**Crystals of space group P3m1, minimum direct gaps**

The table lists minimum direct gaps for 18 crystals of space group P3m1, calculated with r2SCAN+rVV10 in VASP 6.6.1. Structures: relaxed with rev-vdW-DF2 prior to these calculations. The mean atomic mass is not a calculated result. It follows from the formula.

| crystal | mean atomic mass (u) | minimum direct gap (eV) |
|---|---|---|
| SnSeS | 77 | 1.563 |
| Zr2SeS3 | 60 | 1.331 |
| Mo2TeSeS2 | 77 | 1.255 |
| Al3InB2N6 | 25 | 1.223 |
| WMoTe2Se2 | 115 | 1.208 |
| Sn3Se5S | 87 | 1.078 |
| Zr2Sn2Se7S | 84 | 1.074 |
| AlAsPN | 37 | 1.017 |
| SnPbSeS | 109 | 0.815 |
| ScGe2SbSe5 | 79 | 0.749 |
| GeSn3Se5S3 | 77 | 0.718 |
| Ge2BiSbS5 | 71 | 0.647 |
| GaGe2SbS5 | 55 | 0.639 |
| Ge3TeSeS | 76 | 0.609 |
| ZrZnGe2O5 | 42 | 0.508 |
| TiSnSe2S2 | 65 | 0.477 |
| TiSn3SeS7 | 59 | 0.353 |
| W3MoTe3Se5 | 119 | 0.177 |

Minimum direct gap ranges from 0.177 eV for W3MoTe3Se5 to 1.563 eV for SnSeS. No clear connection between minimum direct gap and mean atomic mass is apparent here. The minimum direct gap of Al3InB2N6 (1.223 eV) is close to that of WMoTe2Se2 (1.208 eV). Their mean atomic masses differ clearly: 25 u against 115 u.